### Calculated density, birefringence and transverse speed of sound of crystals that contain chlorine

The table below lists the density, birefringence and transverse speed of sound of 7 crystals that contain chlorine, all calculated with PBE in VASP. With PBE, the volumes are generally a little larger than measured, so the densities are a little too low.

```
crystal   structure  density (g/cm³)  birefringence, extraordinary less ordinary index  transverse speed of sound (km/s)
Li2ClF       P4/mmm             2.15                                           -0.0347                             3.512
Li4BrCl3       R-3m             2.47                                           -0.0086                             2.766
Li6CdCl8      Fm-3m             2.54                                            0.0000                             2.474
Ba3CaCl8      Pm-3m             3.24                                            0.0000                             1.723
Cs3KCl4       Pm-3m             2.87                                            0.0000                             1.516
Cs2SnCl6      Fm-3m             3.21                                            0.0000                             1.185
AgCl      rock salt             5.40                                            0.0000                             1.119
```

As a general tendency, where the transverse speed of sound is higher, the density is lower. This does not hold for every pair. Although the transverse speed of sound of Ba3CaCl8 (1.723 km/s) is higher than that of Cs3KCl4 (1.516 km/s), the density of Ba3CaCl8 is higher: 3.24 g/cm³ against 2.87 g/cm³. Of the crystals listed, 3 contain lithium. Their mean density is 2.39 g/cm³, against 3.68 g/cm³ for the others.